Computed maximum gap near the Fermi level and maximum shift of a host atom of selected point defects in crystals that contain mercury

The table lists the maximum gap near the Fermi level and maximum shift of a host atom of 6 point defects in crystals that contain mercury, calculated with PBEsol in GPAW 26.7.0.

| crystal | crystal structure | defect | max. gap near the Fermi level (eV) | max. shift of a host atom (Å) |
|---|---|---|---|---|
| Ga2HgS4 | I-4 | S interstitial, cell of 36 atoms | 1.012 | 0.783 |
| Zn2HgTe2Se | P3m1 | Zn vacancy (next to 3 Se and 1 Te), cell of 23 atoms | 0.549 | 0.226 |
| Cu6Hg3As4S12 | R3 | As vacancy (site 2 of 2), cell of 24 atoms | 0.520 | 0.236 |
| Zn2Hg2SeS3 | P3m1 | Hg vacancy (next to 1 S and 3 Se), cell of 31 atoms | 0.392 | 0.404 |
| CdHg2S3 | P3m1 | S interstitial, cell of 25 atoms | 0.359 | 0.842 |
| ZnHgTeSe | P2 | Te vacancy (next to 1 Hg and 3 Zn), cell of 23 atoms | 0.294 | 1.476 |

A larger maximum shift of a host atom is mostly accompanied by a smaller maximum gap near the Fermi level. Compared with the As vacancy in Cu6Hg3As4S12, the S interstitial in Ga2HgS4 has a larger maximum shift of a host atom (0.783 Å against 0.236 Å), while its maximum gap near the Fermi level is larger (1.012 eV against 0.520 eV). The largest maximum gap near the Fermi level is found for the S interstitial in Ga2HgS4, the smallest maximum gap near the Fermi level for the Te vacancy in ZnHgTeSe.